### Distance to the site's neighbours, change in volume per atom and density of states near the Fermi level of point defects in crystals that contain nitrogen

Each row gives the distance to the site's neighbours, change in volume per atom and density of states near the Fermi level of one of 7 point defects in crystals that contain nitrogen, as calculated with WC in GPAW.

```
crystal    crystal structure                                             defect  mean distance to neighbours (Å)  change in volume (%)  DOS within 0.4 eV of the Fermi level (states/eV per atom)
Ta2NbN3                P-62c                                              25% V                             2.11                  -3.0                                                      0.166
Zr2HfTiN4               Cmmm                                              25% C                             2.23                   1.7                                                      0.312
HfTiN2                P4/mmm                                              25% P                             2.35                  13.7                                                      0.489
Ti2CN                   R-3m                                              25% O                             2.18                   0.4                                                      0.332
NbN                  WC type  25% Sn, +0.75% biaxial strain in the (0001) plane                             2.33                   3.7                                                      0.280
TiTa3W2N6               P3m1                                            16.7% P                             2.44                   6.3                                                      0.393
TiNbN2                  Pmm2                                              25% C                             2.20                   2.0                                                      0.656
```

The largest change in volume per atom in the table belongs to HfTiN2 with 25% P (13.7 %), the smallest to Ta2NbN3 with 25% V (-3.0 %). The tendency is clear but not strict: a larger distance to the site's neighbours usually means a larger change in volume per atom.

The tendency fails for Zr2HfTiN4 with 25% C and TiNbN2 with 25% C. Although Zr2HfTiN4 with 25% C has the larger distance to the site's neighbours (2.23 Å against 2.20 Å), its change in volume per atom is smaller (1.7 % against 2.0 %). The 3 crystals that contain niobium have a mean change in volume per atom of 0.9 %, the others one of 5.5 %.